Using VASP 6.6.1 with rev-vdW-DF2, we obtained the electron affinity, mean nearest-neighbour distance, minimum direct gap and layer spacing of 8 sheets that contain sulfur, listed in the table below.

| crystal | form | electron affinity (eV) | mean nearest-neighbour distance (Å) | minimum direct gap (eV) | layer spacing (Å) |
|---|---|---|---|---|---|
| Pb3SO6 | 2 layers | 3.845 | 1.883 | 2.87 | 7.925 |
| PtSnS4 | 2 layers | 5.231 | 2.436 | 1.22 | 5.569 |
| WSeS | 4 layers | 3.837 | 2.462 | 1.70 | 6.344 |
| WMoTe2S2 | 3 layers | 4.095 | 2.513 | 1.20 | 6.889 |
| InS | 2 layers | 5.011 | 2.542 | 1.33 | 8.155 |
| ZrHfS4 | 2 layers | 5.479 | 2.546 | 1.04 | 5.833 |
| Ge2Sb2S5 | turned 180°, S over S | 5.065 | 2.686 | 0.70 | 16.401 |
| Bi2S3 | 3 layers | 5.565 | 2.791 | 0.65 | 9.250 |

The table shows a tendency for the electron affinity to drop as the minimum direct gap rises. An exception appears between Pb3SO6 (minimum direct gap 2.87 eV, electron affinity 3.845 eV) and WSeS (minimum direct gap 1.70 eV, electron affinity 3.837 eV). The minimum direct gap is larger for Pb3SO6, but its electron affinity is larger.